We calculated the formation energy, volume per atom and band gap of 13 crystals of space group P3m1 that contain hydrogen with PBEsol, running the calculations in GPAW. The table gathers the results. The mean atomic mass was not calculated in the usual sense. You can get it from the formula alone.

```
crystal	formation energy (eV/atom)	volume per atom (Å³)	mean atomic mass (u)	band gap (eV)
AlGePbH	0.15	18.322	76.95	0.00
BaAlGeH	-0.56	20.811	59.49	0.63
BaSiBH	-0.21	15.537	44.31	0.00
BaAlSiH	-0.48	20.422	48.35	0.59
CuAgB2H8	0.11	8.931	16.76	2.53
LiAgB2H8	-0.10	9.542	12.04	3.46
NaAgB2H8	-0.09	11.042	13.38	3.38
Pb2PH	0.23	22.656	111.60	0.00
KAgB2H8	-0.10	12.694	14.72	3.16
MnMoH	0.01	9.276	50.63	0.00
SrAlSnH	-0.49	21.535	58.58	0.63
SrAlSiH	-0.47	18.465	35.92	0.42
BaTlSiH	-0.27	23.003	92.70	0.21
```

In LiAgB2H8 3.46 eV, NaAgB2H8 3.38 eV, KAgB2H8 3.16 eV, a single element is replaced by the next one down its group each time, and the band gap goes down with each replacement. Sort the rows by mean atomic mass and the band gap mostly drops as you go, so a higher mean atomic mass usually means a smaller band gap. The trend breaks for BaAlGeH and BaSiBH: BaAlGeH has a higher mean atomic mass (59.49 u, against 44.31 u for BaSiBH), but the band gap of BaAlGeH is larger, at 0.63 eV against 0.00 eV. If we take only the crystals that contain silver, there are 4 of them, and their mean band gap is 3.13 eV. The remaining ones come to 0.28 eV.

Calculations with PBEsol usually underestimate band gaps compared with measurements.